This memo covers 15 point defects in crystals that contain gallium. For each one the table gives distance to the site's neighbours and change in volume per atom, as calculated with WC in GPAW 26.7.0.

```
crystal,crystal structure,defect,mean distance to neighbours (Å),change in volume (%)
GaAl3N4,P3m1,"Ge-doped, cell of 32 atoms",1.9489,0.8
Ga3InN4,P3m1,25% O,2.0517,3.7
GaN,zinc blende,"Sn-doped, cell of 32 atoms",2.0755,2.5
Ga3AlAs4,P-42m,"Fe-doped, −1.2% biaxial strain in the (001) plane, cell of 32 atoms",2.3643,-0.3
Ga3In3As5P,Pmm2,"Si-doped, cell of 24 atoms",2.3751,-1.5
Ga4As3P,Pm,16.7% Ge,2.4340,0.1
Al5GaAs3P3,P3m1,8.33% S,2.4399,-0.8
Ga2AsP,R3m,25% S,2.4788,1.7
AlGa5Sb3P3,P3m1,20% Ge,2.4991,1.0
GaAs,zinc blende,"Ge-doped, cell of 32 atoms",2.5031,1.1
GaP,zinc blende,"Sn-doped, cell of 32 atoms",2.5251,1.8
Ga2CuAsS2,I-4m2,"In-doped, cell of 30 atoms",2.5342,1.4
GaInSb2,P3m1,25% Se,2.6449,-1.8
Ga2InAs2P,P3m1,12.5% Se,2.6479,1.1
GaCuTe2,I-42d,25% Ge,2.7479,1.5
```

GaCuTe2 with 25% Ge comes out on top for distance to the site's neighbours with 2.7479 Å, while Ge-doped GaAl3N4 sits at the bottom with 1.9489 Å. Knowing the change in volume per atom of a crystal here tells you little about its distance to the site's neighbours. For distance to the site's neighbours, the mean is 2.0254 Å across the 3 crystals that contain nitrogen and 2.5162 Å across the others.